Covered here: 6 crystals of space group R-3c, each with its lattice parameter c and elastic constant C13 as calculated by PBE in SIESTA 5.4.2.

| crystal | c (Å) | C13 (GPa) |
|---|---|---|
| LiOsO3 | 13.082 | 127 |
| LiWO3 | 13.578 | 107 |
| CuBiO3 | 15.210 | 68 |
| Al2S3 | 16.521 | 53 |
| GaF3 | 13.329 | 37 |
| AlF3 | 12.659 | 27 |

Between elastic constant C13 and lattice parameter c, the table shows no evident link. Crystals that contain oxygen, 3 in all, reach a mean elastic constant C13 of 101 GPa. The remaining ones come to 39 GPa. Among all entries, LiOsO3 shows the highest elastic constant C13 (127 GPa) and AlF3 the lowest (27 GPa).